# Values of minimum optical phonon frequency, Young's modulus, bulk modulus and transverse speed of sound in crystals that contain ruthenium

Calculations with PBEsol in VASP 6.6.1 supplied the minimum optical phonon frequency, Young's modulus, bulk modulus and transverse speed of sound of the 12 crystals that contain ruthenium shown in the table.

| crystal | structure | min. optical phonon at Γ (cm⁻¹) | Young's modulus (GPa) | bulk modulus (GPa) | transverse speed of sound (km/s) |
|---|---|---|---|---|---|
| In2Ru | Fddd | 42.8 | 143 | 133.7 | 2.31 |
| GaRu3 | Cu3Au type | 49.8 | 154 | 268.9 | 2.19 |
| Ru2SnSeS2 | Pc | 100.2 | 201 | 138.0 | 3.29 |
| Zr2RuC | P6_3/mmc | 54.9 | 215 | 189.1 | 3.19 |
| NbCoRuMo | Pmmm | 105.0 | 225 | 263.4 | 2.83 |
| Al3NiIrRu | P3m1 | 155.3 | 233 | 211.9 | 3.08 |
| Nb2RuC | P6_3/mmc | 51.9 | 235 | 258.5 | 3.08 |
| TaAlCoRu | P4mm | 143.1 | 251 | 225.4 | 2.92 |
| Ga2Ru | Fddd | 79.2 | 251 | 181.9 | 3.21 |
| Ir3RuO8 | Cmmm | 173.6 | 278 | 297.5 | 3.12 |
| NiRuWMo | Pmm2 | 74.7 | 293 | 294.5 | 2.88 |
| RhRu3 | Cu3Au type | 128.8 | 542 | 334.1 | 4.18 |

Crystals with a higher Young's modulus generally have a higher bulk modulus as well. Take Ga2Ru and GaRu3. The Young's modulus of Ga2Ru is higher, 251 GPa against 154 GPa, but its bulk modulus, 181.9 GPa, is lower than that of GaRu3, 268.9 GPa.